# Effective hole mass and band gap for a set of crystals that contain lead

Calculated effective hole mass and band gap are tabulated for 9 crystals that contain lead. Calculations were done with AM05 in SIESTA 5.4.2. The geometries used here come from an earlier relaxation with r2SCAN. No calculation was needed for the mean atomic mass, which follows directly from the formula.

```
crystal      structure  hole mass (mₑ)  band gap (eV)  mean atomic mass (u)
Si2GePbO8         P3m1            2.14           0.72                    39
LaTiAlPbO6    P4_2/mmc            0.88           2.16                    52
LaTiAlPbO6      P4/nmm            0.96           1.56                    52
Ba2TiPbO6       P4/mmm            1.22           0.57                    63
NbAlPb2O6         Amm2            0.49           1.44                    63
Ti2SnPb3O9          Cm            0.64           2.32                    65
ZrTiSnPb3O9         Cm            0.72           2.56                    68
Ba3Ta2PbO9    P6_3/mmc            0.90           3.06                    75
WPbO4            P2_13            4.24           4.44                    76
```

The largest band gap is found for WPbO4 (4.44 eV), the smallest for Ba2TiPbO6 (0.57 eV). A tendency is seen: as the band gap rises, the mean atomic mass mostly rises with it. The trend is not followed by LaTiAlPbO6 (P4_2/mmc) and Ba2TiPbO6. The band gap of LaTiAlPbO6 (P4_2/mmc) is larger (2.16 eV, against 0.57 eV for Ba2TiPbO6), while the mean atomic mass of LaTiAlPbO6 (P4_2/mmc), at 52 u, is lower than the 63 u of Ba2TiPbO6.